For this part of the work we calculated the elastic constant C11, Debye temperature and longitudinal speed of sound of 11 crystals that contain sulfur, using PET-OMat-S as implemented in UPET 0.3.1, and the results are collected in the table below. Unlike the other columns, the mean atomic mass was not calculated but taken from the formula of each crystal.

| crystal | C11 (GPa) | mean atomic mass (u) | elastic Debye temperature (K) | longitudinal speed of sound (km/s) |
|---|---|---|---|---|
| Al3GaS6 (R3) | 162.93 | 34.3 | 472.5 | 6.875 |
| Zn2BeSe2S (P3m1) | 105.79 | 55.0 | 323.8 | 4.887 |
| Zn2SeS (P3m1) | 103.15 | 60.4 | 300.9 | 4.698 |
| CdZnS2 (R3m) | 93.14 | 60.5 | 274.5 | 4.561 |
| CsLaSn2S6 (P4/mmm) | 79.59 | 70.2 | 255.0 | 4.338 |
| Mg3Cd3TeS5 (P3m1) | 70.89 | 58.2 | 238.7 | 4.375 |
| Nb4FeS8 (F-43m) | 89.06 | 52.6 | 233.4 | 4.740 |
| Cd5Se2S3 (I-4m2) | 77.37 | 81.6 | 205.1 | 3.830 |
| Zn2HgTe2S (P3m1) | 64.16 | 103.1 | 182.2 | 3.291 |
| MgHg4SeS4 (R3m) | 70.81 | 103.4 | 178.3 | 3.308 |
| Cd3Hg3TeS5 (P3m1) | 66.67 | 102.2 | 175.6 | 3.335 |

There is a general tendency for the Debye temperature to be higher where the elastic constant C11 is higher, even if not every crystal follows it. This tendency does not hold everywhere. Nb4FeS8 has a higher elastic constant C11 than CsLaSn2S6 (89.06 GPa against 79.59 GPa), yet its Debye temperature of 233.4 K is lower than the 255.0 K of CsLaSn2S6. Of all the entries, Al3GaS6 shows the highest Debye temperature, namely 472.5 K, and Cd3Hg3TeS5 the lowest, namely 175.6 K. The mean Debye temperature of the 3 crystals that contain mercury is 178.7 K. The crystals that remain have a mean Debye temperature of 288.0 K.